### Density of states near the Fermi level, net spin moment per atom and work function of films with (100) faces

This table gives calculated values of the density of states near the Fermi level, net spin moment per atom and work function for 8 films with (100) faces, obtained with LDA in CP2K 2026.2. The structures were not relaxed with the method used here but were obtained earlier with PBE.

| crystal | crystal structure | film | DOS within 0.2 eV of the Fermi level (states/eV per atom) | net moment per atom (μB) | work function (eV) |
|---|---|---|---|---|---|
| Mn2FeSn(100) | Ama2 | 4.3 Å | 1.07 | 2.41 | 4.4 |
| Mn2FeGe(100) | Ama2 | 4.2 Å | 0.97 | 2.26 | 4.2 |
| FeNi(100) | C2/m | 8.2 Å | 1.10 | 1.73 | 4.9 |
| CaMnBi2(100) | P4/nmm | 4.6 Å | 0.73 | 1.04 | 4.2 |
| CaMnSi(100) | P4/nmm | 9.8 Å | 0.83 | 0.80 | 3.4 |
| Mn2Al5(100) | P4/mbm | 13.2 Å | 0.55 | 0.68 | 4.1 |
| VO2(100) | rutile | 6.9 Å | 0.46 | 0.32 | 6.2 |
| ZrCoH3(100) | Cmcm | 3.5 Å | 0.42 | 0.23 | 4.0 |

Sorted by density of states near the Fermi level, the crystals fall roughly into the same order by net spin moment per atom. A higher density of states near the Fermi level usually comes with a larger net spin moment per atom. The tendency does not hold for FeNi(100) and Mn2FeSn(100). The density of states near the Fermi level of FeNi(100), 1.10 states/eV per atom, is higher than that of Mn2FeSn(100), 1.07 states/eV per atom, but its net spin moment per atom, 1.73 μB, is smaller than the 2.41 μB of Mn2FeSn(100). Of the crystals listed, Mn2FeSn(100) has the largest net spin moment per atom, 2.41 μB, and ZrCoH3(100) has the smallest, 0.23 μB.